Using UPET 0.3.1 with PET-OMat-S, mean nearest-neighbour distance, formation energy and density were computed for 17 crystals of space group Pmmm, and these values make up the table below.

<table>
<tr><th>crystal</th><th>mean nearest-neighbour distance (Å)</th><th>formation energy (eV/atom)</th><th>density (g/cm³)</th></tr>
<tr><td>CsSnIBrCl</td><td>3.165</td><td>−1.3470</td><td>3.89</td></tr>
<tr><td>Ca3Y3Sn2</td><td>3.433</td><td>−0.3728</td><td>4.33</td></tr>
<tr><td>Co3NiSi8</td><td>2.311</td><td>−0.4439</td><td>4.96</td></tr>
<tr><td>Sc2ZrAs2Se2</td><td>2.705</td><td>−1.2481</td><td>5.08</td></tr>
<tr><td>Ti2ZnSi</td><td>2.743</td><td>−0.4214</td><td>5.25</td></tr>
<tr><td>Ge4TeSe2S</td><td>2.801</td><td>−0.1472</td><td>5.44</td></tr>
<tr><td>ZrNbNi2Si4</td><td>2.625</td><td>−0.2432</td><td>5.98</td></tr>
<tr><td>Cr3GaB4</td><td>1.964</td><td>−0.3392</td><td>6.33</td></tr>
<tr><td>ZrTiTa2Si4</td><td>2.611</td><td>−0.3639</td><td>7.88</td></tr>
<tr><td>NiCu3</td><td>2.515</td><td>0.0085</td><td>9.02</td></tr>
<tr><td>Ce4Cu2AgAu</td><td>2.945</td><td>−0.1978</td><td>9.37</td></tr>
<tr><td>NiAg2Pd</td><td>2.735</td><td>0.1221</td><td>10.30</td></tr>
<tr><td>ErHfC4</td><td>1.899</td><td>0.2777</td><td>10.56</td></tr>
<tr><td>Fe2Co3Ni2Pt</td><td>2.501</td><td>−0.0890</td><td>10.66</td></tr>
<tr><td>Mn3In2Re3C2</td><td>2.189</td><td>0.1739</td><td>11.95</td></tr>
<tr><td>CoRuWMo</td><td>2.692</td><td>0.0492</td><td>13.04</td></tr>
<tr><td>Tl2Pt10AsP</td><td>2.576</td><td>−0.1880</td><td>17.38</td></tr>
</table>

If the rows are compared pairwise, the one with the higher formation energy usually also has the higher density. Compare NiAg2Pd with Tl2Pt10AsP. With 0.1221 eV/atom against −0.1880 eV/atom, NiAg2Pd has the higher formation energy, and still its density is lower: 10.30 g/cm³ against 17.38 g/cm³. The formation energy ranges from −1.3470 eV/atom for CsSnIBrCl up to 0.2777 eV/atom for ErHfC4.